# Band gap, formation energy, mean nearest-neighbour distance and density of states near the Fermi level of crystals of three elements from calculation

Listed below are 10 crystals of three elements, each with its band gap, formation energy, mean nearest-neighbour distance and density of states near the Fermi level as calculated with r2SCAN+D3(BJ) in the unnamed plane-wave code.

| crystal | structure | band gap (eV) | formation energy (eV/atom) | mean nearest-neighbour distance (Å) | DOS within 0.2 eV of the Fermi level (states/eV per atom) |
|---|---|---|---|---|---|
| ZnSnO2 | C2/m | 0.000 | −1.20 | 2.092 | 0.1 |
| LiMgBi | half-Heusler | 0.000 | −0.34 | 2.788 | 0.2 |
| HfPtTe4 | P2/m | 0.000 | −0.58 | 2.755 | 0.3 |
| Ga2TeSe2 | R-3m | 0.000 | −0.42 | 2.586 | 0.3 |
| TiAlCu2 | Heusler | 0.000 | −0.35 | 2.572 | 0.4 |
| TaWSe4 | P-6m2 | 0.000 | −0.76 | 2.559 | 0.4 |
| ScAuO2 | P4/mmm | 0.000 | −1.52 | 2.170 | 0.5 |
| ZnCuO2 | C2/m | 0.000 | −1.03 | 2.092 | 0.6 |
| HfV3N4 | I4/mmm | 0.000 | −1.33 | 2.076 | 0.8 |
| Sc6In2O | Fm-3m | 0.000 | −1.08 | 2.416 | 1.1 |

Where the mean nearest-neighbour distance is larger, the formation energy is usually higher too. For HfPtTe4, the mean nearest-neighbour distance of 2.755 Å exceeds the 2.572 Å of TiAlCu2, yet its formation energy is lower, −0.58 eV/atom against −0.35 eV/atom, contrary to the trend.